# Films that contain silicon, density of states near the Fermi level, surface energy and work function

Computed with PBEsol (Quantum ESPRESSO): density of states near the Fermi level, surface energy and work function for 7 films that contain silicon.

| crystal | crystal structure | film | DOS within 0.2 eV of the Fermi level (states/eV per atom) | surface energy (J/m²) | work function (eV) |
|---|---|---|---|---|---|
| ScHfSi(10-10) | P6_3/mmc | 4.0 Å | 1.562 | 1.65 | 3.10 |
| TiNbSi2(010) | Cmmm | 4.5 Å | 0.633 | 1.36 | 3.77 |
| NbWSi4(100) | Cmmm | 6.8 Å | 0.795 | 2.42 | 4.27 |
| W2MoSi6(110) | I4/mmm | 9.1 Å | 0.456 | 2.50 | 4.40 |
| Si2GeSn(010) | Cm | 7.7 Å | 0.363 | 0.78 | 4.46 |
| VW2Si6(001) | Immm | 14.3 Å | 0.482 | 3.05 | 4.91 |
| CoNiSi4(110) | I4_1/amd | 7.6 Å | 0.377 | 1.79 | 5.05 |

The density of states near the Fermi level and the work function tend to move in opposite directions: higher density of states near the Fermi level, smaller work function. NbWSi4(100) breaks the pattern relative to TiNbSi2(010), with a higher density of states near the Fermi level (0.795 states/eV per atom vs 0.633 states/eV per atom) but a larger work function (4.27 eV vs 3.77 eV). At 5.05 eV, the work function of CoNiSi4(110) is the largest here. The work function of ScHfSi(10-10), 3.10 eV, is the smallest.